The table below lists the formation energy, mean nearest-neighbour distance, band gap and effective electron mass of 12 crystals of space group C2, as calculated with r2SCAN in the unnamed plane-wave code.

| crystal | formation energy (eV/atom) | mean nearest-neighbour distance (Å) | band gap (eV) | electron mass (mₑ) |
|---|---|---|---|---|
| Ga3In2As5 | -0.4216 | 2.49 | 0.5 | 0.03 |
| Ga3In2As2N3 | -0.2591 | 2.10 | 0.3 | 0.04 |
| Cd2Sn2AsP3 | -0.1839 | 2.55 | 0.6 | 0.05 |
| GaAg2BTe2Se2 | -0.2051 | 2.33 | 1.2 | 0.12 |
| Al2Ag2TeSe3 | -0.6566 | 2.49 | 1.7 | 0.16 |
| Li2ZnSiSe2S2 | -1.0658 | 2.27 | 2.7 | 0.25 |
| Al2Cu2TeS3 | -0.8051 | 2.32 | 1.6 | 0.27 |
| Cs2Ag2SiGeO6 | -1.6652 | 1.96 | 2.0 | 0.43 |
| YSc3AlGaN6 | -1.5639 | 2.10 | 1.4 | 0.43 |
| Si6GeSnO16 | -2.6509 | 1.63 | 4.7 | 0.82 |
| V2MnCdO7 | -2.2996 | 1.79 | 1.2 | 1.96 |
| ZrHf2Ti4SnO16 | -3.2688 | 1.89 | 3.4 | 2.15 |

A broad positive relation between formation energy and mean nearest-neighbour distance is observed: a higher formation energy mostly goes with a larger mean nearest-neighbour distance. Compare Ga3In2As2N3 and Al2Cu2TeS3: the formation energy is higher for Ga3In2As2N3 (-0.2591 eV/atom against -0.8051 eV/atom), whereas the mean nearest-neighbour distance of Ga3In2As2N3 is smaller (2.10 Å against 2.32 Å). This does not follow the tendency. The smallest mean nearest-neighbour distance was calculated for Si6GeSnO16, 1.63 Å, whereas Cd2Sn2AsP3 reaches the largest mean nearest-neighbour distance in the set, 2.55 Å.